## Table of band gaps: crystals of space group P-3m1

Below are 12 crystals of space group P-3m1. Their band gaps come from HLE17 calculations run in VASP. These values rest on structures relaxed earlier with r2SCAN. The mean atomic mass is read off the formula, so it does not depend on the calculations.

```json
[
  {"crystal": "GeSn", "band gap (eV)": 0.000, "mean atomic mass (u)": 95.7},
  {"crystal": "SiGe", "band gap (eV)": 0.461, "mean atomic mass (u)": 50.4},
  {"crystal": "Ti2CN4", "band gap (eV)": 0.968, "mean atomic mass (u)": 23.4},
  {"crystal": "Li2HfN2", "band gap (eV)": 2.175, "mean atomic mass (u)": 44.1},
  {"crystal": "Zr2CN4", "band gap (eV)": 2.272, "mean atomic mass (u)": 35.8},
  {"crystal": "Ca2MgTe3", "band gap (eV)": 2.341, "mean atomic mass (u)": 81.2},
  {"crystal": "Sr2CaTe3", "band gap (eV)": 2.479, "mean atomic mass (u)": 99.7},
  {"crystal": "Li2SnN2", "band gap (eV)": 2.644, "mean atomic mass (u)": 32.1},
  {"crystal": "Hf2CN4", "band gap (eV)": 2.707, "mean atomic mass (u)": 60.7},
  {"crystal": "Ca2MgSe3", "band gap (eV)": 2.976, "mean atomic mass (u)": 56.9},
  {"crystal": "Ca2MgS3", "band gap (eV)": 3.342, "mean atomic mass (u)": 33.4},
  {"crystal": "Sr2CaS3", "band gap (eV)": 3.362, "mean atomic mass (u)": 51.9}
]
```

Of the crystals in the table, Sr2CaS3 has the largest band gap, 3.362 eV, and GeSn the smallest, 0.000 eV. There is no clear connection here between the band gap and the mean atomic mass. The series Ti2CN4 0.968 eV, Zr2CN4 2.272 eV, Hf2CN4 2.707 eV differs in one element only, taken from successive rows of one group. The band gap rises throughout. Averaged over the 5 crystals that contain calcium, the band gap is 2.900 eV. Over the rest it is 1.604 eV.